**Calculated band gap and effective hole mass of crystals that contain caesium**

For 7 crystals that contain caesium, the band gap and effective hole mass were calculated with LDA using SIESTA 5.4.2, and the results are given below. Relaxed structures from PBEsol served as input for the calculations reported here.

```
crystal              band gap (eV)  hole mass (mₑ)
Cs2Ge2BrCl5 (Cmmm)             0.5           0.056
Cs2Sn2BrCl5 (Cmmm)             0.5           0.057
Cs2Pb2Br3Cl3 (Pmmm)            1.4           0.149
CsInS2 (I-42d)                 1.9           0.958
Cs2Pt3Se2S2 (Fmm2)             1.4           1.094
CsNbWO6 (Imma)                 2.7           1.548
Cs6Cl4O (R-3c)                 2.1           5.046
```

A mean band gap of 0.8 eV is obtained for the 3 crystals that contain bromine, compared with 2.0 eV for the others. Crystals with a larger band gap tend to have a larger effective hole mass as well. One deviation is found for CsInS2 and Cs2Pt3Se2S2. The band gap is 1.9 eV for CsInS2 and 1.4 eV for Cs2Pt3Se2S2, while the effective hole mass is 0.958 mₑ and 1.094 mₑ, so the effective hole mass of CsInS2 is smaller despite its larger band gap.